### Table of density, maximum zone-centre phonon frequency without LO shift and mean nearest-neighbour distance for crystals of space group Amm2

We computed the density, maximum zone-centre phonon frequency without LO shift and mean nearest-neighbour distance of 15 crystals of space group Amm2 with SevenNet-0 in SevenNet 0.13.0. The values are listed below.

| crystal | density (g/cm³) | max. phonon at Γ, no LO shift (cm⁻¹) | mean nearest-neighbour distance (Å) |
|---|---|---|---|
| In2Cu3Bi | 8.58 | 182.07 | 2.693 |
| HfVSi4 | 6.41 | 386.23 | 2.543 |
| TiNbSi4 | 4.72 | 342.68 | 2.532 |
| Ga3InAs4 | 5.13 | 217.99 | 2.517 |
| Ta2VRu3Si3 | 10.12 | 435.08 | 2.499 |
| Ta2Nb3C2N3 | 10.34 | 597.45 | 2.250 |
| Sr2HfPbO6 | 7.27 | 724.60 | 2.190 |
| BaCaHf2O6 | 7.31 | 768.66 | 2.161 |
| KNaTa2O6 | 6.71 | 825.59 | 2.159 |
| Sr2HfTiO6 | 6.14 | 745.04 | 2.090 |
| Nb4Cr4CN3 | 7.72 | 597.31 | 2.054 |
| K2TiWO6 | 5.24 | 790.61 | 2.036 |
| ZrWO5 | 5.64 | 866.86 | 1.937 |
| Zr2TiGe3O9 | 4.72 | 780.38 | 1.922 |
| VWO5 | 5.63 | 742.27 | 1.900 |

Looking down the table, one sees that the maximum zone-centre phonon frequency without LO shift mostly runs opposite to the mean nearest-neighbour distance: crystals with a larger mean nearest-neighbour distance usually have a lower maximum zone-centre phonon frequency without LO shift. KNaTa2O6 is an exception to this trend: its mean nearest-neighbour distance is larger than that of VWO5 (2.159 Å against 1.900 Å), yet its maximum zone-centre phonon frequency without LO shift is higher (825.59 cm⁻¹ against 742.27 cm⁻¹).